Calculations with BLYP in SIESTA 5.4.2 gave the effective hole mass and minimum direct gap of 15 crystals of four elements. The table shows the results. A separate relaxation with PBE gave the crystal structures used here. The formula alone gives the mean atomic mass. No calculation is needed for it.

```
crystal,mean atomic mass (u),hole mass (mₑ),minimum direct gap (eV)
ScAlGa2O6 (R3),30.7,2.17,3.45
NaZr2HO5 (Cm),31.8,1.68,3.31
NaScHf2O6 (I-42m),52.1,1.25,3.08
NaScZr2O6 (I-42m),34.6,1.30,3.06
NaScTi2O6 (I-42m),26.0,1.04,2.08
Al2GeSnO6 (R3),34.1,1.91,2.02
BaAl2SnO6 (R3),40.6,1.40,1.86
MgZn4Se4S (R3m),63.4,0.33,1.49
NaScSn2O6 (I-42m),40.1,1.03,1.36
CdPbSeS (R3m),107.7,0.32,1.32
AlGaIn2N4 (Cm),47.8,0.33,0.91
Ga2InAsP2 (Imm2),65.2,0.10,0.47
ScGaIn3N5 (R3m),52.9,0.49,0.46
Zn2Cd3HgTe6 (P3m1),119.5,0.13,0.34
YGaIn3N5 (R3m),57.3,0.42,0.32
```

There is a trend between the effective hole mass and the minimum direct gap. Crystals with a larger effective hole mass mostly show a larger minimum direct gap. An exception is Al2GeSnO6. Its effective hole mass of 1.91 mₑ is larger than the 1.25 mₑ of NaScHf2O6. Its minimum direct gap of 2.02 eV is smaller than the 3.08 eV of NaScHf2O6. ScGaIn3N5 and CdPbSeS are another exception. ScGaIn3N5 has the larger effective hole mass, with 0.49 mₑ against 0.32 mₑ. Yet its minimum direct gap is smaller than that of CdPbSeS, with 0.46 eV against 1.32 eV. The minimum direct gap is largest for ScAlGa2O6, at 3.45 eV. It is smallest for YGaIn3N5, at 0.32 eV. The 8 crystals that contain oxygen have a mean minimum direct gap of 2.53 eV. The others have a mean of 0.76 eV. Calculations of this kind cannot tell whether each crystal can be made. Some of them are known only on paper.